# Band gap and formation energy of selected crystals that contain bromine

Calculated values of band gap and formation energy are tabulated for 13 crystals that contain bromine. The method is LDA and the program Quantum ESPRESSO.

| crystal | structure | band gap (eV) | formation energy (eV/atom) |
|---|---|---|---|
| BaSrCuBrO2 | R3m | 2.40 | -2.3021 |
| Cs2Al2Br3F3 | R3m | 2.45 | -2.2662 |
| Na6Cr2BrClO8 | P4mm | 2.74 | -2.0804 |
| Cs2TiIBrCl4 | I4mm | 1.08 | -1.9523 |
| NaBrF | I4/mmm | 0.54 | -1.9292 |
| K4I2BrCl | P2_1/m | 3.78 | -1.8970 |
| Mg4AsBrCl4 | Amm2 | 2.36 | -1.5481 |
| Mg4AsBr4Cl | P-6 | 1.87 | -1.4304 |
| Cr2Cu6BrClO8 | P4mm | 0.00 | -1.1470 |
| NbBrN | P-3m1 | 0.00 | -0.7897 |
| Zn2IBr3 | P-6m2 | 0.00 | -0.7695 |
| In2Ni3PBr | R3m | 0.00 | -0.3242 |
| Zn4SiIBr3 | P-43m | 0.00 | -0.1371 |

The formation energy tends to fall as the band gap rises. Compare K4I2BrCl with BaSrCuBrO2: the band gap is 3.78 eV and 2.40 eV respectively, so K4I2BrCl has the larger band gap, yet its formation energy is higher (-1.8970 eV/atom against -2.3021 eV/atom). Bear in mind that LDA usually gives band gaps below the measured values.